# Crystals of space group R-3m and their densities of states near the Fermi level

We calculated the densities of states near the Fermi level of 16 crystals of space group R-3m with revPBE, using FLEUR, and the results are collected in the table. The geometry of each crystal comes from an earlier relaxation with PBE. The mean atomic mass comes straight from the formula and is not an outcome of the calculations.

| crystal | DOS within 0.2 eV of the Fermi level (states/eV per atom) | mean atomic mass (u) |
|---|---|---|
| Ca2Mg3Si | 0.667 | 30.19 |
| Ti2CN | 0.339 | 30.44 |
| ZrTiN2 | 0.381 | 41.78 |
| Ca2Zn3Si | 0.471 | 50.73 |
| Zr2CN | 0.257 | 52.12 |
| Zr5C2N3 | 0.255 | 52.22 |
| Ga2Ag | 0.333 | 82.44 |
| Ga6AgAu | 0.353 | 90.40 |
| Hf4C3N | 0.150 | 95.50 |
| Hf2CN | 0.229 | 95.75 |
| Ba2N | 0.592 | 96.22 |
| In2Ag | 0.400 | 112.50 |
| Ca2Hg3Si | 0.504 | 118.34 |
| AgAu | 0.290 | 152.42 |
| AgBi2 | 0.485 | 175.28 |
| AgAuHg6 | 0.320 | 188.55 |

Of all the crystals listed, Ca2Mg3Si has the highest density of states near the Fermi level (0.667 states/eV per atom) and Hf4C3N the lowest (0.150 states/eV per atom). In this set, the mean atomic mass does not follow the density of states near the Fermi level in any recognisable way. If we separate out the 3 crystals that contain calcium, their mean density of states near the Fermi level is 0.547 states/eV per atom, against 0.337 states/eV per atom for the rest.